**Gap between filled and empty levels and maximum atomic spin moment in a set of point defects in crystals that contain aluminium**

Here we have 9 point defects in crystals that contain aluminium, and for each of them the gap between filled and empty levels and maximum atomic spin moment as calculated with HSE06. The calculations were run in VASP 6.6.1. For the structures themselves we relied on a previous relaxation with PBE.

\begin{tabular}{lrrrr}
\hline
crystal & crystal structure & defect & gap between filled and empty levels (eV) & max. spin moment of an atom (μB) \\
\hline
Al5GaP6 & Cm & Al vacancy (site 1 of 5), cell of 35 atoms & 0.8 & 0.29 \\
ScAlSb2 & R3m & Ca-doped, cell of 28 atoms & 0.1 & 0.05 \\
Al2CdTe4 & I-4 & Au-doped, cell of 35 atoms & 0.3 & 0.14 \\
AlInSbAs & Pmm2 & Sb vacancy, cell of 31 atoms & 0.4 & 0.05 \\
Al2Ga3As3P2 & Imm2 & 16.7\% Fe & 0.7 & 3.73 \\
YAlO3 & R-3c & Cd-doped, cell of 40 atoms & 0.0 & 0.11 \\
Al2GaInO6 & R3 & Pb-doped, cell of 40 atoms & 0.9 & 0.27 \\
ZnAl2O4 & spinel & Zn vacancy, cell of 27 atoms & 1.1 & 0.42 \\
Al6C3N2 & R-3m & Si-doped, cell of 33 atoms & 0.0 & 0.13 \\
\hline
\end{tabular}

Among the crystals, 3 contain gallium. Their mean maximum atomic spin moment is 1.43 μB, whereas that of the others is 0.15 μB. The maximum atomic spin moment and the gap between filled and empty levels tend to move together. A larger maximum atomic spin moment usually comes with a larger gap between filled and empty levels, but not in every case. One exception is Si-doped Al6C3N2 compared with the Sb vacancy in AlInSbAs. Although the maximum atomic spin moment of Si-doped Al6C3N2 is larger, at 0.13 μB against 0.05 μB, its gap between filled and empty levels of 0.0 eV is smaller than the 0.4 eV of the Sb vacancy in AlInSbAs.